Minimum direct gap and maximum zone-centre phonon frequency without LO shift across crystals that contain copper

The rows hold 13 crystals that contain copper. Their minimum direct gap and maximum zone-centre phonon frequency without LO shift are calculated values, obtained with GFN1-xTB in tblite.

\begin{tabular}{lrr}
\hline
crystal & minimum direct gap (eV) & max. phonon at Γ, no LO shift (cm⁻¹) \\
\hline
CuAgHgI4 (P222) & 2.94 & 177 \\
Cu2BrCl (P3m1) & 1.82 & 252 \\
CuAg3I4 (R-3m) & 1.63 & 130 \\
CuAg3Cl4 (P-43m) & 1.87 & 246 \\
Cu2IBr (Pmc2\_1) & 2.41 & 191 \\
Cu2ICl (R-3m) & 1.00 & 192 \\
CuAg3Br4 (R-3m) & 1.29 & 155 \\
CuI (wurtzite) & 2.70 & 177 \\
CuAgCl2 (P3m1) & 1.69 & 261 \\
Cu3BrCl2 (Immm) & 1.48 & 222 \\
CuCl (wurtzite) & 1.79 & 256 \\
CuAg3Cl4 (R-3m) & 0.79 & 240 \\
CuCl (zinc blende) & 1.76 & 218 \\
\hline
\end{tabular}

At the top for maximum zone-centre phonon frequency without LO shift stands CuAgCl2, with 261 cm⁻¹. At the bottom stands CuAg3I4, with 130 cm⁻¹. In this table the maximum zone-centre phonon frequency without LO shift neither rises nor falls with the minimum direct gap in any clear way. Of the crystals, 8 contain chlorine. Their mean maximum zone-centre phonon frequency without LO shift is 236 cm⁻¹, against 166 cm⁻¹ for the others. Going down a group gives CuAg3Cl4 (R-3m) 240 cm⁻¹, CuAg3Br4 155 cm⁻¹, CuAg3I4 130 cm⁻¹. The maximum zone-centre phonon frequency without LO shift goes down every time.